Transverse speed of sound and Poisson's ratio across a set of crystals that contain carbon

For 13 crystals that contain carbon we list here the transverse speed of sound and Poisson's ratio, which were obtained from calculations with PBEsol, carried out in the unnamed code.

| crystal | structure | transverse speed of sound (km/s) | Poisson's ratio |
|---|---|---|---|
| Zr3CN | R-3 | 3.80 | 0.286 |
| GeC | P3m1 | 5.08 | 0.178 |
| SiGe6Sn4C | Cm | 2.56 | 0.262 |
| Hf2Nb2C3 | I4/mmm | 3.60 | 0.260 |
| SiC | NiAs type | 6.69 | 0.222 |
| TaW2MoC4 | Pmm2 | 4.17 | 0.236 |
| Ta2VCN2 | Pm | 3.69 | 0.269 |
| Ta8BC3 | P422 | 3.14 | 0.263 |
| TaSiC2 | R3m | 3.41 | 0.307 |
| Hf2Nb4C3 | C2/m | 3.26 | 0.281 |
| Zr5Al2C3 | R-3m | 4.33 | 0.204 |
| ZrCrCN | P4/mmm | 4.87 | 0.234 |
| WSiC2 | P6_3mc | 3.68 | 0.290 |

The transverse speed of sound broadly moves against the Poisson's ratio, so that crystals whose Poisson's ratio is higher tend to have a transverse speed of sound that is lower. The tendency does not hold everywhere. Compared with SiGe6Sn4C, WSiC2 has the higher Poisson's ratio (0.290 against 0.262) but a transverse speed of sound that is higher, 3.68 km/s against 2.56 km/s. The Poisson's ratios range from 0.178 for GeC up to 0.307 for TaSiC2.